We calculated the density, minimum direct gap and mean nearest-neighbour distance for 18 crystals that contain boron, using r2SCAN+D3(BJ) in VASP 6.6.1, and collected the results in the table that follows. The mean atomic mass column is different from the others, since it comes straight from the formula rather than from any calculation. Some of these crystals exist only on paper, and calculations of this kind don't show whether all of them can be made.

| crystal | structure | density (g/cm³) | minimum direct gap (eV) | mean nearest-neighbour distance (Å) | mean atomic mass (u) |
|---|---|---|---|---|---|
| BP | zinc blende | 3.02 | 3.665 | 1.9544 | 20.9 |
| BSe | R-3m | 4.61 | 3.270 | 1.8848 | 44.9 |
| B4PN3 | R-3m | 2.18 | 3.212 | 1.5087 | 14.5 |
| BSbN2 | R3 | 4.27 | 3.038 | 1.6023 | 40.1 |
| ScB6N7 | Fmm2 | 2.66 | 2.906 | 1.4737 | 14.8 |
| BP | R-3m | 3.01 | 2.790 | 1.8595 | 20.9 |
| LiGeBSe4 | I-4 | 4.37 | 2.580 | 2.1749 | 58.0 |
| GaB3N4 | Imm2 | 3.15 | 2.575 | 1.5010 | 19.8 |
| BAs | R-3m | 5.20 | 2.375 | 1.9054 | 42.9 |
| GaB3PN3 | Pmm2 | 3.10 | 1.881 | 1.5462 | 21.9 |
| Al2BP3 | P3m1 | 2.51 | 1.606 | 2.1646 | 26.3 |
| Al4B4AsN7 | Pmm2 | 2.70 | 1.589 | 1.6064 | 20.3 |
| B6PN5 | Amm2 | 2.29 | 1.218 | 1.4802 | 13.8 |
| ScBN2 | R3 | 2.99 | 0.980 | 1.6092 | 20.9 |
| InBPN | P-6m2 | 4.09 | 0.980 | 1.9672 | 42.7 |
| AlBAs2 | Pmm2 | 3.52 | 0.780 | 2.0624 | 46.9 |
| AlB3P4 | Pmm2 | 2.12 | 0.559 | 1.9095 | 22.9 |
| B4PN3 | P-6m2 | 2.25 | 0.208 | 1.5670 | 14.5 |

BAs comes out with the highest density in the table, 5.20 g/cm³, while AlB3P4 has the lowest, 2.12 g/cm³. The mean atomic mass and the density go the same way on the whole, in that the higher the one, the higher the other, as a rule rather than without fail. Compare Al2BP3 with GaB3N4. The mean atomic mass is higher for Al2BP3 (26.3 u against 19.8 u), but the density of Al2BP3 is lower (2.51 g/cm³ against 3.15 g/cm³). Al2BP3 is less dense than GaB3N4 even though its atoms are heavier, and the reason is that they take up more room, with a volume per atom of 17.37 Å³ against 10.43 Å³. Of the crystals here, 9 contain phosphorus. Their mean density is 2.73 g/cm³, against 3.72 g/cm³ for the others.